# Crystals that contain oxygen: maximum instantaneous d-shell moment, quasiparticle mass enhancement and Sommerfeld coefficient

We calculated the maximum instantaneous d-shell moment, quasiparticle mass enhancement and Sommerfeld coefficient of 7 crystals that contain oxygen with PBEsol+DMFT, using w2dynamics, and collected the results in the table below. The structures come from an earlier relaxation with r2SCAN. The DMFT results are for the paramagnetic state at 600 K.

| crystal | structure | max. instantaneous moment of a d shell (μB) | mass enhancement | Sommerfeld coefficient γ (mJ/(K²·mol of atoms)) |
|---|---|---|---|---|
| NiBiO3 | Imma | 1.386 | 2.652 | 2.650 |
| Zr5TiO6 | P-6 | 1.433 | 1.093 | 0.090 |
| BaNbO3 | P6_3/mmc | 1.458 | 1.194 | 0.825 |
| SrCaRu2O6 | P4/mmm | 1.777 | 2.251 | 6.927 |
| Sr2CuO3 | Immm | 0.759 | 1.611 | 0.459 |
| BaRu2O6 | P-31m | 1.827 | 1.837 | 1.185 |
| LuCuO3 | cubic perovskite | 0.953 | 1.296 | 0.629 |

Of all entries, NiBiO3 has the largest quasiparticle mass enhancement (2.652) and Zr5TiO6 the smallest quasiparticle mass enhancement (1.093). Crystals with a larger Sommerfeld coefficient tend to have a larger quasiparticle mass enhancement as well. BaNbO3 and Sr2CuO3 are an exception. BaNbO3 has a larger Sommerfeld coefficient than Sr2CuO3 (0.825 mJ/(K²·mol of atoms) and 0.459 mJ/(K²·mol of atoms)), but a smaller quasiparticle mass enhancement (1.194 and 1.611).